## Progress table: mean nearest-neighbour distance and density of crystals of three elements

I have now computed mean nearest-neighbour distance and density for 11 crystals of three elements with PBE, running CP2K 2026.2, and the results are collected in the following table.

```
crystal          mean nearest-neighbour distance (Å)  density (g/cm³)
ScB2N3 (P3m1)                                 1.6442             3.54
HfTi2N3 (C2/m)                                2.1335             8.45
Ge3SnO4 (Cmmm)                                2.4039             5.75
GaInS3 (R3c)                                  2.4255             4.44
Al6Co2Pt (Immm)                               2.4614             5.50
Pt8Si3Ge (P2/m)                               2.4845            14.72
MgSiP2 (R-3m)                                 2.5076             2.79
WSiGe (Cmmm)                                  2.6518            10.80
ScAgSe2 (R3m)                                 2.6546             5.31
Ge3SnS4 (Cmmm)                                2.7413             4.50
ScAgSn (P-62m)                                2.8717             6.86
```

Among these results, ScB2N3 has the smallest mean nearest-neighbour distance (1.6442 Å) and ScAgSn the largest mean nearest-neighbour distance (2.8717 Å). I looked for a trend between mean nearest-neighbour distance and density but found none that is clear in these data. The mean nearest-neighbour distance of WSiGe, 2.6518 Å, is close to that of ScAgSe2, 2.6546 Å. The density is not, since I get 10.80 g/cm³ and 5.31 g/cm³.